We calculated the maximum atomic spin moment and gap between filled and empty levels of 10 point defects in crystals that contain silicon with DD-RSH-CAM in the unnamed plane-wave code, and the table summarizes the results. Before these calculations, the structures were relaxed with a different method, r2SCAN.

| crystal | crystal structure | defect | max. spin moment of an atom (μB) | gap between filled and empty levels (eV) |
|---|---|---|---|---|
| BeSiN2 | Pna2_1 | In-doped, cell of 32 atoms | 0.45 | 1.4 |
| MgCu2SiS4 | Pmn2_1 | Sb-doped, cell of 32 atoms | 0.20 | 1.2 |
| CdSiAs2 | I-42d | Ge-doped, cell of 32 atoms | 0.21 | 0.4 |
| ZnSiN2 | Pna2_1 | Sb-doped, cell of 32 atoms | 0.22 | 1.6 |
| HfSiO4 | I4_1/amd | Zn-doped, cell of 48 atoms | 0.43 | 2.4 |
| Y2Si2O7 | C2/m | Sr-doped, cell of 33 atoms | 0.37 | 1.6 |
| Ni2SiO4 | spinel | Nb-doped, cell of 28 atoms | 1.84 | 1.9 |
| SiC | R3m | 14.3% Bi | 0.49 | 0.6 |
| SiO2 | I-42d | Sb-doped, cell of 48 atoms | 0.16 | 4.6 |
| SrSiO3 | C2/c | Sb-doped, cell of 30 atoms | 0.33 | 4.7 |

Nb-doped Ni2SiO4 has the largest maximum atomic spin moment in the table (1.84 μB), and Sb-doped SiO2 the smallest (0.16 μB). For this set of crystals, the maximum atomic spin moment does not follow the gap between filled and empty levels in any obvious way.